# Crystals of space group P31m with their calculated formation energy, band gap and lattice parameter a

Below are 13 crystals of space group P31m with their formation energy, band gap and lattice parameter a. The values come from LDA calculations run in SIESTA. The mean atomic mass is not a calculated result. It follows from the chemical formula.

```
crystal	formation energy (eV/atom)	band gap (eV)	a (Å)	mean atomic mass (u)
Ti5SiC6	-0.454	0.00	6.0741	28.29
Al2Ga3InP3N3	-0.621	0.00	6.0770	42.74
Si6Ge5C	0.081	0.20	6.4775	45.31
Nb5SiC6	-0.243	0.00	6.2204	47.06
MgCd3Cu2O6	-1.224	0.00	5.7915	48.72
MgZn2Cd3O6	-1.667	0.31	5.8092	49.02
TaNb2V3N6	-1.339	0.00	5.2854	50.30
Zn6TeS5	-0.743	1.92	6.6664	56.68
Ta2NbV3N6	-1.344	0.00	5.2770	57.64
In6AsN5	-0.240	0.00	6.3050	69.49
Ta5SiC6	-0.293	0.00	6.2071	83.74
GePb6C5	1.389	0.00	6.6541	114.66
Hg6TeS5	-0.308	0.00	7.2978	124.29
```

The formation energy mostly follows the lattice parameter a. A larger lattice parameter a usually comes with a higher formation energy. Not every crystal fits. Zn6TeS5 has the larger lattice parameter a (6.6664 Å, against 6.2204 Å for Nb5SiC6) but the lower formation energy (−0.743 eV/atom, against −0.243 eV/atom). Zn6TeS5 and GePb6C5 have nearly the same lattice parameter a, 6.6664 Å and 6.6541 Å, but clearly different formation energies: −0.743 eV/atom and 1.389 eV/atom. Among these crystals, Hg6TeS5 has the largest lattice parameter a (7.2978 Å) and Ta2NbV3N6 the smallest lattice parameter a (5.2770 Å). Of the crystals listed, 3 contain tantalum. Their mean lattice parameter a is 5.5898 Å, while the remaining crystals average 6.3373 Å. With LDA, calculated band gaps tend to come out smaller than measured values.